For 7 crystals that contain tantalum I give here the shear modulus, bulk modulus and density. The values come from my own calculations with MACE-MPA-0+D3(BJ), run in MACE 0.3.16.

<table>
<tr><th>crystal</th><th>shear modulus (GPa)</th><th>bulk modulus (GPa)</th><th>density (g/cm³)</th></tr>
<tr><td>ScTaO4 (I-4m2)</td><td>55.7</td><td>172</td><td>6.03</td></tr>
<tr><td>TaNbTl2O6 (P4/mmm)</td><td>88.1</td><td>205</td><td>9.54</td></tr>
<tr><td>YTaO4 (P2_1)</td><td>79.6</td><td>157</td><td>7.67</td></tr>
<tr><td>Ba2ScTaO6 (P4/mmm)</td><td>96.8</td><td>151</td><td>7.00</td></tr>
<tr><td>Li3TaNb2O9 (Cm)</td><td>26.7</td><td>141</td><td>4.64</td></tr>
<tr><td>TaNbCl8 (C2)</td><td>8.2</td><td>14</td><td>3.71</td></tr>
<tr><td>ScTaO4 (Cmmm)</td><td>89.0</td><td>198</td><td>6.70</td></tr>
</table>

On the whole, the shear modulus is higher where the density is higher. The shear modulus of TaNbTl2O6 is lower than that of Ba2ScTaO6 (88.1 GPa against 96.8 GPa), even though TaNbTl2O6 has the higher density (9.54 g/cm³ against 7.00 g/cm³).